## Computed birefringence, band gap, formation energy and volume per atom for crystals of three elements

The table lists the calculated birefringence, band gap, formation energy and volume per atom of 6 crystals of three elements, obtained with r2SCAN+D4 in the unnamed code.

```
crystal            birefringence, extraordinary less ordinary index  band gap (eV)  formation energy (eV/atom)  volume per atom (Å³)
Cu8SeO3 (F-43m)                                                0.00          1.001                     -0.2244                14.985
AlAuS2 (P6_3/mmc)                                              0.35          1.930                     -0.9181                19.135
LiGaSe2 (I-42d)                                                0.08          2.755                     -1.0499                22.989
LiAlS2 (P6_3/mmc)                                             -0.28          2.388                     -1.2778                19.268
RbPF6 (R-3)                                                    0.01          8.664                     -3.0479                13.877
LaAlO3 (R-3c)                                                 -0.01          4.395                     -3.6821                10.826
```

The crystals with a larger band gap mostly have a lower formation energy. LiGaSe2 runs against this tendency: its band gap is larger than that of LiAlS2 (2.755 eV vs. 2.388 eV), but its formation energy is higher (-1.0499 eV/atom vs. -1.2778 eV/atom). The band gap is largest for RbPF6 (8.664 eV) and smallest for Cu8SeO3 (1.001 eV).